The table lists the degree of spin polarisation near the Fermi level and density of states near the Fermi level of 9 crystals of space group P4mm, calculated with r2SCAN in VASP.

| crystal | degree of spin polarisation (%) | DOS within 0.2 eV of the Fermi level (states/eV per atom) |
|---|---|---|
| Ti2Cu5AgMo2 | 3.57 | 0.4 |
| Mn2AlGaPb2 | 31.56 | 0.4 |
| Mn2AlGaSn2 | 34.21 | 0.5 |
| FeCoNiPt | 51.82 | 0.5 |
| AlGaCo2Cu2Ru2 | 63.48 | 0.7 |
| MnFePdPt | 64.98 | 0.7 |
| TiFeNiPt | 65.85 | 0.8 |
| Fe3CoNiPt | 70.84 | 0.9 |
| CeCu2BiSe2O2 | 96.88 | 0.7 |

The lowest degree of spin polarisation near the Fermi level, 3.57 %, belongs to Ti2Cu5AgMo2, and the highest, 96.88 %, to CeCu2BiSe2O2. Ordered by degree of spin polarisation near the Fermi level, the crystals fall roughly into the same order of density of states near the Fermi level. Compared with TiFeNiPt, CeCu2BiSe2O2 has a higher degree of spin polarisation near the Fermi level (96.88 % against 65.85 %) but a lower density of states near the Fermi level (0.7 states/eV per atom against 0.8 states/eV per atom), contrary to the trend.